In the following table, 12 oxygen vacancies are compared by their gap between filled and empty levels and outward shift of the neighbours, each value calculated with rVV10 in the unnamed plane-wave code.

| crystal | crystal structure | defect | gap between filled and empty levels (eV) | mean outward shift of neighbours (Å) |
|---|---|---|---|---|
| SnPbO2 | Pmm2 | O vacancy (next to 1 Pb and 3 Sn), cell of 23 atoms | 0.16 | −0.056 |
| Sn2O3 | C2/m | O vacancy (site 1 of 3), cell of 29 atoms | 0.68 | 0.083 |
| Bi2SeO5 | Aem2 | O vacancy (site 5 of 6), cell of 31 atoms | 1.56 | −0.226 |
| PbO | Pbcm | O vacancy, cell of 31 atoms | 0.59 | −0.059 |
| MgH2O2 | P-3m1 | O vacancy, cell of 44 atoms | 4.30 | −0.934 |
| HgO | Pnma | O vacancy, cell of 31 atoms | 1.22 | −0.281 |
| MgGeSn2O4 | Pm | O vacancy (next to 1 Ge, 2 Mg and 1 Sn), cell of 31 atoms | 0.52 | 0.056 |
| MoO3 | P2_1/m | O vacancy (site 2 of 3), cell of 31 atoms | 0.00 | 0.009 |
| CrO3 | Ama2 | O vacancy (site 2 of 3), cell of 31 atoms | 0.30 | 1.132 |
| GeSnO2 | P4/nmm | O vacancy (next to 4 Ge), cell of 31 atoms | 0.28 | −0.004 |
| Cu2SO4 | Fddd | O vacancy, cell of 27 atoms | 1.08 | −0.285 |
| WMoO6 | Pm | O vacancy (site 6 of 6), cell of 31 atoms | 0.00 | 0.487 |

With 1.132 Å, the O vacancy in CrO3 shows the largest outward shift of the neighbours of the set, whereas the O vacancy in MgH2O2, at −0.934 Å, shows the smallest outward shift of the neighbours. A tendency can be seen for the gap between filled and empty levels to be smaller in crystals whose outward shift of the neighbours is larger. For the O vacancy in Sn2O3 and the O vacancy in SnPbO2 the tendency does not hold. With 0.083 Å, the outward shift of the neighbours of the O vacancy in Sn2O3 is larger than the −0.056 Å of the O vacancy in SnPbO2, yet its gap between filled and empty levels, 0.68 eV, is larger than 0.16 eV.